**Mean nearest-neighbour distance, ionisation energy, surface energy and minimum direct gap of films that contain tellurium**

Using VASP 6.6.1 with PBE, we computed the mean nearest-neighbour distance, ionisation energy, surface energy and minimum direct gap of 7 films that contain tellurium, and the table reports the results.

<table>
<tr><th>crystal</th><th>crystal structure</th><th>film</th><th>mean nearest-neighbour distance (Å)</th><th>ionisation energy (eV)</th><th>surface energy (J/m²)</th><th>minimum direct gap (eV)</th></tr>
<tr><td>ZnTe(10-10)</td><td>wurtzite</td><td>3.8 Å</td><td>2.6056</td><td>5.4</td><td>0.18</td><td>2.1</td></tr>
<tr><td>GaAuTe2(11-20)</td><td>R3m</td><td>4.5 Å</td><td>2.6245</td><td>5.4</td><td>0.05</td><td>1.5</td></tr>
<tr><td>Sb4Te3Se3(010)</td><td>C2/m</td><td>4.1 Å</td><td>2.6654</td><td>5.0</td><td>0.11</td><td>1.6</td></tr>
<tr><td>CdPbTeSe(11-20)</td><td>R3m</td><td>6.5 Å</td><td>2.7809</td><td>5.0</td><td>0.17</td><td>1.8</td></tr>
<tr><td>HgTe(110)</td><td>zinc blende</td><td>14.1 Å</td><td>2.8258</td><td>4.9</td><td>0.11</td><td>0.3</td></tr>
<tr><td>InTe(101)</td><td>I4/mcm</td><td>11.0 Å</td><td>2.9056</td><td>4.6</td><td>0.29</td><td>0.8</td></tr>
<tr><td>PbTe(110)</td><td>rock salt</td><td>11.6 Å</td><td>3.1700</td><td>4.6</td><td>0.34</td><td>0.5</td></tr>
</table>

The values of the minimum direct gap span a range between HgTe(110), at 0.3 eV, and ZnTe(10-10), at 2.1 eV. Crystals with a larger minimum direct gap tend to have a smaller mean nearest-neighbour distance, although the trend is not strict. An example that departs from the trend is CdPbTeSe(11-20). Its minimum direct gap of 1.8 eV lies above the 1.5 eV of GaAuTe2(11-20), yet its mean nearest-neighbour distance is larger: 2.7809 Å against 2.6245 Å.